# Crystals of space group Pmc2_1 compared by density and volume per atom

None of the numbers in this table were measured. They are the density and volume per atom of 11 crystals of space group Pmc2_1, computed with r2SCAN in GPAW. Unlike the other columns, the mean atomic mass requires no calculation of the crystal. The formula alone fixes it.

```
crystal	density (g/cm³)	mean atomic mass (u)	volume per atom (Å³)
VWGe4	9.42	87.6	15.432
SrCaC2O6	3.33	24.8	12.353
TiSiO4	2.16	23.3	17.942
AlBN2	3.39	16.5	8.058
SrMgC2O6	3.44	23.2	11.199
YTaSiGe	8.38	92.6	18.357
ScTaGa2Ag2	9.28	96.8	17.327
CaF2	3.06	26.0	14.123
Ni2SiGe	7.17	54.5	12.619
PdPtGe2	11.38	111.7	16.304
VMoGe4	7.85	72.9	15.427
```

The largest volume per atom belongs to YTaSiGe (18.357 Å³), while AlBN2 has the smallest (8.058 Å³). The mean atomic mass and the volume per atom are broadly linked, in that crystals with a higher mean atomic mass mostly show a larger volume per atom. Compare VMoGe4 and TiSiO4: the mean atomic mass is higher for VMoGe4 (72.9 u, against 23.3 u), while the volume per atom is smaller (15.427 Å³, against 17.942 Å³). TiSiO4 and SrMgC2O6 are a near match in mean atomic mass (23.3 u and 23.2 u) but not in volume per atom, which is 17.942 Å³ for TiSiO4 and 11.199 Å³ for SrMgC2O6.